A table of formation energy, density and density of states near the Fermi level for crystals of four elements

The following table gives 6 crystals of four elements together with their formation energy, density and density of states near the Fermi level, as obtained from optPBE-vdW calculations run in VASP. Unlike the other columns, the mean atomic mass needs no calculation of this kind, since it is fixed by the formula.

```
crystal     structure  mean atomic mass (u)  formation energy (eV/atom)  density (g/cm³)  DOS within 0.2 eV of the Fermi level (states/eV per atom)
TiMo2Se4S2      P-3m1                 68.86                     -0.7833             5.51                                                      0.415
Al3NiIrRu        P3m1                 72.15                     -0.7775             9.04                                                      0.477
ZrTiW2N2         Amm2                 89.13                     -0.7157            11.01                                                      0.701
ZrNbW2N2         Amm2                 96.64                     -0.6060            11.62                                                      0.634
ZrW2MoN2         Amm2                 97.14                     -0.4375            11.95                                                      0.635
Ti2VSi4Ge2       C222                 44.92                     -0.3425             5.12                                                      0.378
```

As a rule, though not without exceptions, the crystals whose density of states near the Fermi level is higher also have a higher mean atomic mass. One exception is worth pointing out: ZrTiW2N2 has a higher density of states near the Fermi level than ZrNbW2N2 (0.701 states/eV per atom against 0.634 states/eV per atom), but its mean atomic mass is lower, 89.13 u compared with 96.64 u.

ZrTiW2N2 stands out with the highest density of states near the Fermi level in the table (0.701 states/eV per atom), while the lowest density of states near the Fermi level belongs to Ti2VSi4Ge2 (0.378 states/eV per atom). Averaged over the 3 crystals that contain zirconium, the density of states near the Fermi level is 0.657 states/eV per atom. For the remaining crystals the average is 0.423 states/eV per atom.